**Films that contain silicon: ionisation energy and band gap**

Table entries give the ionisation energy and band gap for 6 films that contain silicon. These values come from BLYP calculations carried out in VASP. Before these calculations, all structures were relaxed with PBE.

```
crystal       crystal structure              film  ionisation energy (eV)  band gap (eV)
SiC(10-10)               P6_3mc  10.7 Å, H-capped                     4.8          2.859
SiO2(100)              P4_12_12            12.7 Å                     6.8          2.342
SiGe(010)                    Cm   4.0 Å, H-capped                     4.9          2.128
SiGe5(11-20)               P3m1   8.1 Å, H-capped                     4.4          1.017
Si2Ge(001)                 C2/c  12.9 Å, H-capped                     4.3          0.849
Si2C(100)                  Imm2             9.7 Å                     5.1          0.600
```

No clear trend connects the ionisation energy with the band gap here.